**Table of minimum direct gap and volume per atom for crystals of three elements**

In this round I calculated minimum direct gap and volume per atom for 12 crystals of three elements using GPAW with WC, and I list the values here. I list the mean atomic mass for reference. It comes from the chemical formula, not from the calculations.

| crystal | structure | mean atomic mass (u) | minimum direct gap (eV) | volume per atom (Å³) |
|---|---|---|---|---|
| Al4As3P | I-42m | 45.5 | 1.342 | 22.293 |
| BaSrF4 | P4/mmm | 50.2 | 6.818 | 17.707 |
| LaAlO3 | cubic perovskite | 42.8 | 3.537 | 10.812 |
| NbRhPb | half-Heusler | 134.3 | 1.013 | 20.066 |
| Al3SbP2 | I-4m2 | 44.1 | 1.145 | 23.077 |
| MgZnO2 | R-3m | 30.4 | 2.913 | 9.543 |
| Sr2SiO4 | I4/mmm | 38.2 | 4.608 | 11.966 |
| KNaTe | Pnma | 63.2 | 2.007 | 33.254 |
| Zn2AsI | R3m | 83.1 | 0.275 | 26.740 |
| KZnF3 | cubic perovskite | 32.3 | 5.516 | 13.293 |
| Mg2SeS | R-3m | 39.9 | 2.689 | 18.849 |
| KNbO3 | P4mm | 36.0 | 2.450 | 12.789 |

I find the largest volume per atom for KNaTe, at 33.254 Å³, and the smallest volume per atom for MgZnO2, at 9.543 Å³. I see a general tendency for a larger volume per atom to go with a higher mean atomic mass.

The trend fails for KZnF3 and LaAlO3. KZnF3 leads in volume per atom, 13.293 Å³ to 10.812 Å³, and yet its mean atomic mass of 32.3 u is lower than the 42.8 u of LaAlO3. I see a further case with Al3SbP2 and BaSrF4: Al3SbP2 has the larger volume per atom (23.077 Å³, compared with 17.707 Å³ for BaSrF4), but its mean atomic mass is lower, at 44.1 u against 50.2 u. For the 4 entries that contain oxygen, I get a mean volume per atom of 11.277 Å³. The other crystals give a mean of 21.910 Å³.